# Exercise: surface energy and mean nearest-neighbour distance for films that contain hafnium

This exercise uses 13 films that contain hafnium. Their surface energy and mean nearest-neighbour distance come from calculations with SevenNet-l3i5 in SevenNet 0.13.0.

```
crystal         crystal structure    film  surface energy (J/m²)  mean nearest-neighbour distance (Å)
HfNbC2(010)                  Pmmn   4.6 Å                   1.77                                2.195
Hf2Cu(001)                 I4/mmm  16.8 Å                   1.65                                2.799
HfC(001)                rock salt   9.2 Å                   1.91                                2.252
HfVSi4(010)                  Amm2   7.1 Å                   1.98                                2.483
ZrHfCN(11-20)                 R3m   9.8 Å                   2.64                                2.189
HfTiNb2C4(010)               C2/m   4.7 Å                   3.12                                2.173
HfMo(010)                    Cmmm   9.8 Å                   1.12                                2.771
HfSnO4(010)                P2_1/c   4.8 Å                   1.20                                1.996
Hf2CN(100)                   C2/m   9.7 Å                   2.71                                2.203
HfTiSi4(110)                 F222   6.3 Å                   2.05                                2.511
Hf2Ti2CN(010)                Cmmm   7.6 Å                   1.62                                2.145
HfMoN2(11-20)               P-6m2   8.9 Å                   1.48                                2.128
HfNiGe(110)          half-Heusler  10.2 Å                   1.57                                2.508
```

Sort the crystals by mean nearest-neighbour distance. The surface energy then rises and falls without a clear trend. The mean nearest-neighbour distance of HfTiNb2C4(010) is 2.173 Å, close to the 2.145 Å of Hf2Ti2CN(010). The surface energy, however, is 3.12 J/m² for HfTiNb2C4(010) and 1.62 J/m² for Hf2Ti2CN(010).